### Crystals of four elements: computed net spin moments per atom

The table lists net spin moments per atom for 13 crystals of four elements, calculated at the AM05 level with VASP. The geometries were relaxed with PBEsol prior to these calculations. The formula alone fixes the mean atomic mass, so this column is not a computed result.

```
crystal              mean atomic mass (u)  net moment per atom (μB)
Mn9Cu3C2N (P-3m1)                   48.21                       1.3
Ti2NbVO8 (Pmmm)                     30.63                       0.1
Ba2NbFeO6 (P4/mmm)                  51.94                       0.4
CoCuAgSn (R3m)                      87.26                       0.3
YV3Mn3Ge6 (P6mm)                    64.79                       0.4
Mn3Co2IrGe6 (Cmmm)                  75.89                       0.4
Nb2VWO8 (Cmm2)                      45.72                       0.2
MnFeCo3Pd3 (P2/m)                   75.86                       1.5
YHf3Mn3Ge6 (P6mm)                   94.23                       0.4
YTa3Mn3Ge6 (P6mm)                   94.80                       0.5
TiMnCo4Sn2 (P4/nmm)                 71.99                       0.9
YNb3Mn3Ge6 (P6mm)                   74.48                       0.5
Mn9Cu3CN2 (P-3m1)                   48.34                       1.2
```

MnFeCo3Pd3 has the largest net spin moment per atom in the table (1.5 μB), and Ti2NbVO8 has the smallest net spin moment per atom (0.1 μB). The table gives no sign of a systematic relation between net spin moment per atom and mean atomic mass.